The table below lists the ionisation energy and minimum direct gap of 11 films with (100) faces, all calculated with PBE+D3(BJ) in CP2K 2026.2. All crystal structures were relaxed beforehand with PBEsol.

```
crystal          crystal structure    film  ionisation energy (eV)  minimum direct gap (eV)
Si2GeC(100)                 Pmn2_1   6.6 Å                    4.83                      0.7
Ga2InAs3(100)                 Imm2  10.2 Å                    4.84                      0.9
Ga3In2As4P(100)              I-4m2   8.2 Å                    4.92                      1.1
CuSbS2(100)                   Pnma   6.0 Å                    4.93                      0.4
GaIn2As3(100)                I-4m2   4.2 Å                    5.01                      1.1
AlGa4AsP4(100)                Imm2   7.8 Å                    5.40                      1.7
LaTeF(100)                  P4/nmm   4.3 Å                    5.45                      2.2
KLaC2O6(100)                Pmn2_1   5.1 Å                    5.77                      3.5
Al3AsP2(100)                  Imm2   3.9 Å                    6.12                      2.4
SnSiO4(100)                    I-4  10.5 Å                    8.09                      2.6
GeO2(100)                   rutile   8.9 Å                    8.36                      2.2
```

There is a general tendency for the minimum direct gap to be larger where the ionisation energy is higher. This does not hold for GeO2(100) compared with KLaC2O6(100). With a higher ionisation energy, 8.36 eV versus 5.77 eV, GeO2(100) nonetheless has a smaller minimum direct gap, 2.2 eV versus 3.5 eV.

The tendency is also broken by CuSbS2(100) and Ga2InAs3(100), since CuSbS2(100), despite its higher ionisation energy (4.93 eV, compared with 4.84 eV for Ga2InAs3(100)), has a minimum direct gap of 0.4 eV, which is smaller than the 0.9 eV of Ga2InAs3(100). Splitting the table into the 3 crystals that contain oxygen and the rest gives mean values of ionisation energy of 7.41 eV and 5.19 eV, respectively.